Below are 10 crystals of two elements. For each, the maximum zone-centre phonon frequency without LO shift, density and mean nearest-neighbour distance were calculated with r2SCAN, using the unnamed code.

```
crystal               max. phonon at Γ, no LO shift (cm⁻¹)  density (g/cm³)  mean nearest-neighbour distance (Å)
MnPt3 (Cu3Au type)                                  207.03             17.8                                2.764
PtRu2 (Immm)                                        208.44             15.6                                2.641
ThC (rock salt)                                     114.93             10.5                                2.681
In2Pd (antifluorite)                                150.12              8.5                                2.769
Nb2C (CdI2 type)                                    614.32              7.8                                2.197
CaTl (CsCl type)                                    131.08              7.1                                3.341
ZnSb (Pbca)                                         196.43              6.4                                2.660
SiGe3 (P-6m2)                                       464.19              4.6                                2.413
TiSi2 (Fddd)                                        440.14              4.1                                2.528
Si5Ge3 (Cm)                                         495.58              3.5                                2.376
```

On the whole, the maximum zone-centre phonon frequency without LO shift is lower where the mean nearest-neighbour distance is larger. This is a tendency, not a law. Not every pair follows this. In2Pd has a mean nearest-neighbour distance of 2.769 Å, and ThC one of 2.681 Å. The maximum zone-centre phonon frequency without LO shift of In2Pd is higher, however, at 150.12 cm⁻¹ compared with 114.93 cm⁻¹. We may divide the table into two groups. The 3 crystals that contain silicon have a mean maximum zone-centre phonon frequency without LO shift of 466.64 cm⁻¹. The others have one of 231.76 cm⁻¹.